# Formation energy and mean nearest-neighbour distance in a set of crystals of space group P-3m1 that contain lithium

Below are the formation energy and mean nearest-neighbour distance of 17 crystals of space group P-3m1 that contain lithium. They were calculated with PET-MAD-S 1.6. The program was UPET.

```
crystal      formation energy (eV/atom)  mean nearest-neighbour distance (Å)
Li2AgF3                          -2.499                                2.094
Li2CuAgF4                        -2.135                                2.095
Rb2LiRhF6                        -2.665                                2.182
LiYCu2P2                         -0.914                                2.464
LiAl2Cu                          -0.009                                2.473
Li2LaYCu4P4                      -0.909                                2.489
LiLaCu2P2                        -0.907                                2.515
LiCu3Sn2                          0.065                                2.518
Li5AgCl6                         -1.839                                2.584
Li2CuBr3                         -1.315                                2.703
Rb2LiRhBr6                       -1.524                                2.745
RbLi2Au3                         -0.384                                2.768
Li2Ag3Au3                        -0.247                                2.775
NaLi5                             0.027                                3.049
Rb2LiAu3                         -0.328                                3.049
Na2Li                             0.037                                3.394
Na5Li                             0.020                                3.499
```

The table shows a tendency. The formation energy mostly grows with the mean nearest-neighbour distance. Rb2LiRhBr6 and LiAl2Cu go against this tendency. The mean nearest-neighbour distance of Rb2LiRhBr6 is larger, at 2.745 Å against 2.473 Å. Yet its formation energy is lower, at -1.524 eV/atom against -0.009 eV/atom. Rb2LiRhBr6 has a mean nearest-neighbour distance of 2.745 Å, close to the 2.768 Å of RbLi2Au3. Its formation energy of -1.524 eV/atom is clearly apart from the -0.384 eV/atom of RbLi2Au3.